For 12 point defects in crystals that contain silicon, the change in volume per atom and distance to the site's neighbours were calculated with PET-OMat-S in UPET. The results are given below.

\begin{tabular}{lrrrr}
\hline
crystal & crystal structure & defect & change in volume (\%) & mean distance to neighbours (Å) \\
\hline
HfSi & Pnma & 25\% Nb & -2.67 & 2.71 \\
Ti2Pt2SiGe & Pmn2\_1 & Ga-doped, cell of 24 atoms & 0.75 & 2.65 \\
CoSi2 & fluorite & Mn-doped, cell of 24 atoms & 0.95 & 2.35 \\
Ti2SiGe & C2/m & 25\% In & 3.58 & 2.89 \\
NbSi2 & P6\_422 & 16.7\% Cr & -3.02 & 2.65 \\
SiC & Cmc2\_1 & 6.25\% In, +2\% biaxial strain in the (11-20) plane & 1.27 & 2.13 \\
NbWSi3Ge & Pm & Ga-doped, cell of 24 atoms & 0.83 & 2.73 \\
Hf2MoSiC4 & P3m1 & Sb-doped, cell of 32 atoms & 0.65 & 2.21 \\
Si3GeSn2N8 & Pm & Sb-doped, cell of 28 atoms & 0.15 & 2.01 \\
Si3Sn & R3m & Ga-doped, cell of 28 atoms & -1.62 & 2.40 \\
ZrHfSi2O8 & P-4m2 & 12.5\% N & 0.97 & 1.89 \\
Si7Sn & R3 & 12.5\% Al & -0.63 & 2.51 \\
\hline
\end{tabular}

Knowing the change in volume per atom of a crystal here says little about its distance to the site's neighbours. Across the table, Ti2SiGe with 25% In is at the top end of the change in volume per atom range with 3.58 %, and NbSi2 with 16.7% Cr is at the bottom end with -3.02 %.